### Mean nearest-neighbour distance and Poisson's ratio of crystals of three elements, calculated values

For 12 crystals of three elements, the mean nearest-neighbour distance and Poisson's ratio were computed with LDA in VASP 6.6.1. The table shows them.

| crystal | structure | mean nearest-neighbour distance (Å) | Poisson's ratio |
|---|---|---|---|
| TeSeO6 | R-3 | 1.816 | 0.1360 |
| SiSnC2 | P-4m2 | 1.972 | 0.2183 |
| CsYTe2 | R-3m | 3.210 | 0.2605 |
| Pb4TeSe3 | Pm-3m | 3.070 | 0.2741 |
| Pb5SeS4 | I4/mmm | 2.921 | 0.2761 |
| Li2SeO3 | Cc | 1.789 | 0.2887 |
| Al2PN | R3m | 2.015 | 0.2965 |
| Co3NiSi2 | P2_1/m | 2.269 | 0.3094 |
| ZnCdTe2 | R3m | 2.649 | 0.3285 |
| Mg2SeS | R3m | 2.456 | 0.3617 |
| Zn4TeO7 | F-43m | 1.904 | 0.3967 |
| AlCuAu | half-Heusler | 2.495 | 0.4856 |

In this table the Poisson's ratio and the mean nearest-neighbour distance show no clear relation.